Crystals that contain indium: shear modulus, elastic constant C11 and elastic constant C13

The values in the table come from LDA calculations in SIESTA 5.4.2 and give the shear modulus, elastic constant C11 and elastic constant C13 of 15 crystals that contain indium.

| crystal | structure | shear modulus (GPa) | C11 (GPa) | C13 (GPa) |
|---|---|---|---|---|
| YInN2 | P4/mmm | 111.6 | 331.75 | 100.17 |
| In2O3 | R-3c | 64.5 | 297.60 | 121.11 |
| InAlN2 | P3m1 | 76.1 | 263.60 | 97.10 |
| InAuO2 | R-3m | 32.2 | 186.81 | 125.94 |
| InBP2 | P-4m2 | 58.5 | 184.73 | 74.46 |
| NbInS4 | R-3m | 36.6 | 165.42 | 65.20 |
| AlInP2 | P3m1 | 38.5 | 131.94 | 40.92 |
| Ga2InAs2P | P3m1 | 39.1 | 126.94 | 37.98 |
| In2AsP | P-4m2 | 30.6 | 112.71 | 51.27 |
| In3As2P | I-4m2 | 29.7 | 110.15 | 50.49 |
| In3CuP2Te2 | P-4m2 | 26.1 | 103.75 | 51.78 |
| GaInS2 | P6_3mc | 22.5 | 96.06 | 18.60 |
| GaInSb2 | P3m1 | 25.1 | 84.89 | 26.04 |
| In4Se3S | P3m1 | 16.9 | 72.14 | 18.05 |
| AgInTe2 | I-42d | 15.1 | 64.63 | 46.15 |

The elastic constant C13 is highest for InAuO2, at 125.94 GPa, and lowest for In4Se3S, at 18.05 GPa. On the whole, the elastic constant C11 rises with the elastic constant C13, with some exceptions.

Compared with AlInP2, In3CuP2Te2 has a higher elastic constant C13, 51.78 GPa against 40.92 GPa, but an elastic constant C11 that is lower, 103.75 GPa against 131.94 GPa. Splitting the table, we find a mean elastic constant C13 of 27.54 GPa for the 3 crystals that contain gallium and of 70.22 GPa for the rest.